For each of 8 films with (010) faces that contain iodine, the table gives the band gap, electron affinity, surface energy and ionisation energy as calculated with PBE in VASP.

| crystal | crystal structure | film | band gap (eV) | electron affinity (eV) | surface energy (J/m²) | ionisation energy (eV) |
|---|---|---|---|---|---|---|
| BaI2(010) | Pnma | 10.9 Å | 4.131 | 2.539 | 0.051 | 6.67 |
| LiPbIO(010) | C2/m | 4.1 Å | 3.098 | 2.176 | 0.179 | 5.27 |
| BiSI(010) | Pnma | 4.2 Å | 1.909 | 4.439 | 0.127 | 6.35 |
| BiSeI(010) | Pnma | 6.3 Å | 1.452 | 4.063 | 0.291 | 5.51 |
| Ca4AsPI2(010) | C2/m | 10.9 Å | 1.173 | 2.553 | 0.665 | 3.73 |
| Ca4TeCI2(010) | C2/m | 4.2 Å | 1.031 | 2.274 | 0.394 | 3.30 |
| Ba6SiGeI4(010) | Fdd2 | 10.7 Å | 0.404 | 2.228 | 0.245 | 2.63 |
| Bi4AsTe4I(010) | C2/m | 8.7 Å | 0.374 | 4.534 | 0.273 | 4.91 |

The ionisation energies and band gaps broadly rise together: crystals with a higher ionisation energy mostly show a larger band gap. Bi4AsTe4I(010) is an exception: its ionisation energy is higher than that of Ca4TeCI2(010) (4.91 eV against 3.30 eV), yet its band gap is smaller (0.374 eV against 1.031 eV).